Calculations with HSEsol in VASP 6.6.1 provide the band gaps of the 14 crystals of two elements gathered in the table below. All structures had first been relaxed with r2SCAN, and the present calculations were carried out on these relaxed structures. The column of mean atomic masses is derived from the formulae and does not depend on the calculations.

| crystal | structure | band gap (eV) | mean atomic mass (u) |
|---|---|---|---|
| GeO2 | rutile | 3.6 | 34.88 |
| SiGe4 | I-4m2 | 0.9 | 63.72 |
| Si7Sn9 | P3m1 | 0.0 | 79.06 |
| Cs2S3 | Cmc2_1 | 2.4 | 72.40 |
| Cd3Bi2 | Pn-3m | 0.0 | 151.04 |
| Mg3As2 | Pn-3m | 1.4 | 44.55 |
| SiGe | R3m | 0.9 | 50.36 |
| SiGe3 | P-4m2 | 0.9 | 61.49 |
| Hg3As2 | Pn-3m | 0.0 | 150.32 |
| BaO | rock salt | 3.2 | 76.66 |
| Ag2Se | Cmcm | 1.3 | 98.24 |
| K2S | antifluorite | 3.2 | 36.75 |
| NiO | rock salt | 2.8 | 37.35 |
| IrAs3 | Im-3 | 0.7 | 104.25 |

The 3 crystals that contain oxygen have a mean band gap of 3.2 eV, whereas the others average 1.1 eV. Comparing the mean atomic mass with the band gap, one finds that a higher mean atomic mass goes with a smaller band gap in most of the table. A departure from this tendency is seen for BaO and SiGe. Of the two, BaO has the higher mean atomic mass, 76.66 u compared with 50.36 u, whereas its band gap, 3.2 eV, is larger than the 0.9 eV of SiGe. The comparison of Cs2S3 with SiGe3 also runs against the trend. With a mean atomic mass of 72.40 u, Cs2S3 exceeds the 61.49 u of SiGe3 and thus has the higher mean atomic mass, but its band gap (2.4 eV) is larger than the value of 0.9 eV obtained for SiGe3.